Table entries give the ionisation energy, electron affinity and band gap for 15 films with (10-10) faces. These values come from LDA calculations carried out in SIESTA. The geometries used here come from an earlier relaxation with PBEsol.

| crystal | crystal structure | film | ionisation energy (eV) | electron affinity (eV) | band gap (eV) |
|---|---|---|---|---|---|
| AlN(10-10) | wurtzite | 8.1 Å | 5.922 | 3.26 | 2.7 |
| CaLiP(10-10) | P-62m | 18.0 Å | 2.570 | 1.35 | 1.2 |
| Mg2Zn3CdO6(10-10) | P31m | 14.9 Å | 5.816 | 4.30 | 1.5 |
| SiGe3(10-10) | P6_3mc | 10.3 Å, H-capped | 4.469 | 3.68 | 0.8 |
| GeC(10-10) | wurtzite | 5.6 Å, H-capped | 4.661 | 1.64 | 3.0 |
| CdPb2SeS2(10-10) | P-3m1 | 7.1 Å | 5.236 | 4.20 | 1.0 |
| Al5GaN6(10-10) | P31m | 4.7 Å | 5.677 | 3.69 | 2.0 |
| HfTiC2(10-10) | R-3m | 3.6 Å | 3.941 | 3.54 | 0.4 |
| HgS(10-10) | P6_3mc | 3.6 Å | 5.031 | 4.21 | 0.8 |
| ScInN2(10-10) | R-3m | 3.8 Å | 4.539 | 4.02 | 0.5 |
| SiC(10-10) | P6_3mc | 5.3 Å, H-capped | 5.245 | 2.14 | 3.1 |
| Li2ZrF6(10-10) | P-31m | 12.9 Å | 8.890 | 2.24 | 6.7 |
| ZnTe(10-10) | P6_3mc | 11.1 Å | 5.325 | 3.95 | 1.4 |
| SiGe5C6(10-10) | P31m | 9.5 Å | 4.759 | 4.36 | 0.4 |
| MgSe(10-10) | wurtzite | 3.7 Å | 6.254 | 3.10 | 3.2 |

The ionisation energy ranges from 2.570 eV for CaLiP(10-10) to 8.890 eV for Li2ZrF6(10-10). A larger band gap usually goes together with a higher ionisation energy in this table. CaLiP(10-10) and SiGe5C6(10-10) run against this tendency. CaLiP(10-10) has the larger band gap (1.2 eV against 0.4 eV), yet its ionisation energy is lower (2.570 eV against 4.759 eV). GeC(10-10) and ZnTe(10-10) form a second exception. GeC(10-10) has the larger band gap of the two, at 3.0 eV against 1.4 eV. Its ionisation energy, however, is lower than that of ZnTe(10-10), at 4.661 eV against 5.325 eV.